# Calculated density and density of states near the Fermi level of crystals that contain cadmium

This table collects density and density of states near the Fermi level for 11 crystals that contain cadmium, each calculated with revTPSS in VASP.

```
crystal           density (g/cm³)  DOS within 0.2 eV of the Fermi level (states/eV per atom)
CdNiPt2 (C2/m)              15.82                                                        1.0
CdBi2 (P6/mmm)              10.12                                                        0.6
LaCd (CsCl type)             7.17                                                        1.3
Cd3Te2Se (P-3m1)             7.15                                                        0.3
CdSnAs2 (R-3m)               7.04                                                        0.6
Cd3TeSe2 (Immm)              7.04                                                        0.2
CdCu3O4 (Pm)                 6.31                                                        0.7
CdGeN2 (R-3m)                5.42                                                        0.2
CdSiN2 (R-3m)                4.52                                                        0.2
MgCdB2C2 (Pmm2)              4.46                                                        0.2
Na6CdSn2 (C2/m)              3.08                                                        0.1
```

Of all entries, LaCd has the highest density of states near the Fermi level (1.3 states/eV per atom) and Na6CdSn2 the lowest (0.1 states/eV per atom). As a rule, the entries with a higher density of states near the Fermi level are also those with a higher density. The trend does not hold for CdCu3O4 and Cd3Te2Se. Although the density of states near the Fermi level of CdCu3O4 is higher (0.7 states/eV per atom versus 0.3 states/eV per atom), its density is lower (6.31 g/cm³ versus 7.15 g/cm³).